Calculated values of maximum gap near the Fermi level and defect formation energy for 8 fluorine interstitials are given below. All runs used PBE in Quantum ESPRESSO 7.5.

\begin{tabular}{lrrrr}
\hline
crystal & crystal structure & defect & max. gap near the Fermi level (eV) & defect formation energy (eV) \\
\hline
ZnS & P6\_3mc & F interstitial, +2.4\% biaxial strain in the (0001) plane, cell of 33 atoms & 1.92 & -0.61 \\
GeO2 & P4\_2/mnm & F interstitial, cell of 25 atoms & 1.23 & 3.21 \\
LaAlO3 & I4/mcm & F interstitial, cell of 41 atoms & 2.23 & 1.62 \\
Si & I-43m & F interstitial, cell of 47 atoms & 0.78 & -2.18 \\
TiSn3O8 & C222 & F interstitial, cell of 37 atoms & 1.56 & 0.29 \\
Ga3AlN4 & P3m1 & F interstitial, cell of 33 atoms & 2.23 & 0.72 \\
Li6ZnCl8 & Fm-3m & F interstitial, cell of 31 atoms & 3.22 & -0.28 \\
Na2Li4CdCl8 & I4/mmm & F interstitial, cell of 31 atoms & 2.82 & -0.88 \\
\hline
\end{tabular}

No clear relation between the defect formation energy and the maximum gap near the Fermi level was seen in this table. At the top of the range for maximum gap near the Fermi level stood the F interstitial in Li6ZnCl8 with 3.22 eV, and at the bottom stood the F interstitial in Si with 0.78 eV.

The defects were neutral. Their energies were taken with atoms exchanged with the pure elements.